# Comparing Young's modulus, density and longitudinal speed of sound among crystals that contain oxygen

For 14 crystals that contain oxygen, the Young's modulus, density and longitudinal speed of sound were computed with rigid-ion Morse. The program used was LAMMPS 22 Jul 2025. The table summarises the results.

| crystal | Young's modulus (GPa) | density (g/cm³) | longitudinal speed of sound (km/s) |
|---|---|---|---|
| SrMgO2 (P4/mmm) | 138.3 | 4.3 | 6.3 |
| Mg2Zn3O5 (I-4m2) | 95.8 | 4.6 | 6.4 |
| CoSnO3 (R3c) | 242.5 | 6.7 | 6.7 |
| Li4Si3GeO10 (P1) | 100.6 | 2.7 | 6.9 |
| MgZnSi2O6 (C2/c) | 144.1 | 3.6 | 6.9 |
| Mg3ZnSi2O8 (P-3m1) | 123.8 | 3.6 | 7.0 |
| SrAl2SnO6 (P4/mmm) | 193.7 | 5.7 | 7.2 |
| BaSrTi2O6 (P4/mmm) | 229.9 | 5.6 | 7.2 |
| BaSrZr2O6 (Fm-3m) | 259.2 | 5.7 | 7.4 |
| Ca6GeO8 (Fm-3m) | 167.8 | 3.5 | 7.6 |
| ZrSiGeSnO8 (I-4m2) | 194.7 | 5.3 | 7.7 |
| Zr2TiSnO8 (Pmma) | 298.7 | 5.5 | 8.5 |
| Zr3GeO8 (Cmmm) | 327.7 | 5.5 | 8.9 |
| ScAlO3 (P4/mbm) | 286.1 | 4.0 | 9.2 |

Of the crystals in the table, Zr3GeO8 has the highest Young's modulus, 327.7 GPa, and Mg2Zn3O5 has the lowest, 95.8 GPa. In most cases, a crystal whose longitudinal speed of sound is higher also has a Young's modulus that is higher.

The trend does not hold for Ca6GeO8 and CoSnO3. Although the longitudinal speed of sound of Ca6GeO8 is higher (7.6 km/s compared with 6.7 km/s), its Young's modulus of 167.8 GPa is lower than the 242.5 GPa of CoSnO3. One more exception can be observed. Here Li4Si3GeO10 shows a higher longitudinal speed of sound than SrMgO2, with 6.9 km/s against 6.3 km/s, while the Young's modulus of Li4Si3GeO10 (100.6 GPa) is lower than that of SrMgO2 (138.3 GPa). It is useful to divide the table into two groups. For the 4 crystals that contain magnesium, the mean Young's modulus is 125.5 GPa. For the other crystals it is 230.1 GPa.